This table gives the maximum atomic spin moment and maximum gap near the Fermi level of 8 point defects in crystals that contain bismuth. All values were calculated with HSE06@PBE using GPAW. The structures used here are those obtained from an earlier relaxation with PBEsol.

\begin{tabular}{lrrrr}
\hline
crystal & crystal structure & defect & max. spin moment of an atom (μB) & max. gap near the Fermi level (eV) \\
\hline
NbSi2BiO8 & I-4m2 & P-doped, cell of 36 atoms & 0.229 & 0.871 \\
AlBiO3 & R3c & Sn-doped, cell of 40 atoms & 0.266 & 1.315 \\
Al4Bi2O9 & Pbam & Al vacancy (4-fold site), cell of 29 atoms & 0.403 & 1.791 \\
LaBiO3 & R3c & Pb-doped, cell of 30 atoms & 0.184 & 2.916 \\
K3BiO3 & P2\_13 & Pb-doped, cell of 28 atoms & 0.135 & 2.661 \\
Si3Bi2O9 & P6\_3/m & Hf-doped, cell of 28 atoms & 0.275 & 2.628 \\
Na3BiO4 & Cmmm & 25\% N, −0.8\% biaxial strain in the (001) plane & 0.276 & 1.538 \\
InBiS3 & – & Sn-doped, sheet, cell of 35 atoms & 0.158 & 1.122 \\
\hline
\end{tabular}

The maximum atomic spin moment ranges from 0.135 μB for Pb-doped K3BiO3 to 0.403 μB for the Al vacancy in Al4Bi2O9. The maximum atomic spin moments show no clear dependence on the maximum gaps near the Fermi level in this table. A similar maximum gap near the Fermi level does not imply a similar maximum atomic spin moment, as Pb-doped K3BiO3 and Hf-doped Si3Bi2O9 show: their maximum gaps near the Fermi level are 2.661 eV and 2.628 eV, their maximum atomic spin moments 0.135 μB and 0.275 μB.